Crystals that contain silicon: density of states near the Fermi level and net spin moment per atom

Listed below are 15 crystals that contain silicon together with their density of states near the Fermi level and net spin moment per atom, as calculated in ABINIT 10.8.3 at the PBEsol level. The mean atomic mass is simply read off from the formula of each crystal, not obtained from the calculations.

| crystal | structure | DOS within 0.2 eV of the Fermi level (states/eV per atom) | mean atomic mass (u) | net moment per atom (μB) |
|---|---|---|---|---|
| Fe4Si3Sn | R3 | 0.870 | 53.3 | 0.50 |
| MnSi | P2_13 | 0.646 | 41.5 | 0.47 |
| Zr2VRu3Si3 | Amm2 | 0.629 | 69.0 | 0.13 |
| VSiSnC | P3m1 | 0.580 | 52.4 | 0.77 |
| CoSi | CsCl type | 0.897 | 43.5 | 0.23 |
| SrFeSiO2 | P4/mmm | 0.508 | 40.7 | 0.50 |
| MnCo2Si | Heusler | 0.304 | 50.2 | 1.25 |
| Fe4Si3Pb | R3 | 0.863 | 64.4 | 0.52 |
| CeAlSi | I4_1md | 2.011 | 65.1 | 0.29 |
| FeSi | rock salt | 1.426 | 42.0 | 0.59 |
| FeSi | P6_3/mmc | 1.113 | 42.0 | 0.65 |
| CoRuSi2 | P2_1 | 0.564 | 54.0 | 0.19 |
| Fe3Si | Fm-3m | 0.840 | 48.9 | 1.19 |
| CeSi | Pnma | 3.206 | 84.1 | 0.26 |
| VMnSi2 | P2_1 | 0.776 | 40.5 | 0.21 |

We find no clear pattern linking the mean atomic mass to the net spin moment per atom in this set.